Using PET-MAD-S 1.6 in UPET 0.3.1, we calculated the minimum optical phonon frequency, elastic constant C12 and volume per atom of 9 crystals of space group R3m that contain arsenic, and the results are listed below.

| crystal | min. optical phonon at Γ (cm⁻¹) | C12 (GPa) | volume per atom (Å³) |
|---|---|---|---|
| GaB6Sb2As5 | 49 | 49.1 | 16.2 |
| NaAsNCl | 98 | 134.5 | 16.1 |
| Al3In2SbAs4 | 34 | 39.8 | 26.3 |
| GaAlAs2 | 69 | 39.8 | 22.9 |
| Ga5As2P2N | 53 | 61.4 | 19.3 |
| Ga2SbAs | 55 | 32.2 | 25.8 |
| AlB3As2P2 | 80 | 39.5 | 14.5 |
| Ga4In3As7 | 29 | 36.5 | 25.2 |
| AlIn4As5 | 33 | 40.8 | 27.3 |

There is a general tendency for the volume per atom to be smaller in crystals whose minimum optical phonon frequency is higher. Exceptions exist. For Al3In2SbAs4, the minimum optical phonon frequency is 34 cm⁻¹ and the volume per atom 26.3 Å³, for Ga4In3As7 they are 29 cm⁻¹ and 25.2 Å³, so the minimum optical phonon frequency of Al3In2SbAs4 is higher while its volume per atom is larger. The same happens with GaAlAs2 and GaB6Sb2As5: GaAlAs2 has a higher minimum optical phonon frequency than GaB6Sb2As5 (69 cm⁻¹ vs. 49 cm⁻¹) but a larger volume per atom (22.9 Å³ vs. 16.2 Å³). At the top end of the minimum optical phonon frequency range sits NaAsNCl with 98 cm⁻¹, and at the bottom end sits Ga4In3As7 with 29 cm⁻¹. A mean minimum optical phonon frequency of 32 cm⁻¹ applies to the 3 crystals that contain indium, against 67 cm⁻¹ for all other entries.